## Values of Poisson's ratio, elastic constant C11 and c-axis thermal expansion coefficient at 300 K in a set of crystals that contain barium

We calculated the Poisson's ratio, elastic constant C11 and c-axis thermal expansion coefficient at 300 K of 9 crystals that contain barium with PET-OMAD-S, using UPET, and list them in the following table.

| crystal | structure | Poisson's ratio | C11 (GPa) | c-axis thermal expansion coefficient at 300 K (×10⁻⁶/K) |
|---|---|---|---|---|
| BaAgAs | P6_3/mmc | 0.25 | 108 | 36.19 |
| BaCd2P2 | P-3m1 | 0.25 | 104 | 4.05 |
| BaPdAs | P-6m2 | 0.36 | 101 | 40.00 |
| BaAgBi | P6_3/mmc | 0.24 | 87 | 46.05 |
| BaLiAs | P-6m2 | 0.26 | 69 | 27.45 |
| BaHgO2 | R-3m | 0.38 | 61 | 1.03 |
| BaLiBi | P6_3/mmc | 0.20 | 59 | -20.10 |
| BaMg2Bi2 | P-3m1 | 0.24 | 59 | 28.97 |
| BaICl | P4/nmm | 0.31 | 40 | 19.66 |

BaLiBi sits at the bottom of the Poisson's ratio range with 0.20, and BaHgO2 at the top with 0.38. The table shows no clear relation between elastic constant C11 and Poisson's ratio. Grouping the crystals by whether they contain bismuth gives a mean Poisson's ratio of 0.23 for the 3 that do and 0.30 for the others.